## Table of effective electron mass and effective hole mass for crystals of four elements

The table below lists the effective electron mass and effective hole mass of 13 crystals of four elements, all calculated with PBEsol in VASP.

```
crystal	structure	electron mass (mₑ)	hole mass (mₑ)
TiNi4SiO8	F-43m	1.719	1.608
ZrHf2Ge2O10	R3m	0.750	1.548
K6Au2Si3Ge5	Pm	0.730	0.497
BaSc2HfO6	R32	0.497	0.900
Tl2BiAsCl8	Immm	0.447	0.501
YSc4Ga2N7	Cm	0.417	0.660
SiGe5Sn3C9	P31m	0.321	0.371
Mg6Te2Se3S	P3m1	0.206	0.512
MgZn3SeS3	R3m	0.163	0.375
Zn3CdSeS3	Pm	0.137	0.352
NaBiSeS	I4_1md	0.113	0.128
Zn3Hg2SeS4	R3m	0.069	0.189
Cd8Te6SeS	F-43m	0.052	0.133
```

Crystals with a larger effective electron mass mostly have a larger effective hole mass as well. The tendency does not hold everywhere. Compare K6Au2Si3Ge5 and YSc4Ga2N7: the effective electron mass is 0.730 mₑ for K6Au2Si3Ge5 and 0.417 mₑ for YSc4Ga2N7, while the effective hole mass is 0.497 mₑ for K6Au2Si3Ge5 and 0.660 mₑ for YSc4Ga2N7, so the effective hole mass of K6Au2Si3Ge5 is smaller. The effective electron mass spans from 0.052 mₑ for Cd8Te6SeS to 1.719 mₑ for TiNi4SiO8.

A calculation of this type does not establish that a crystal can be made, and some of the crystals considered here exist only on paper.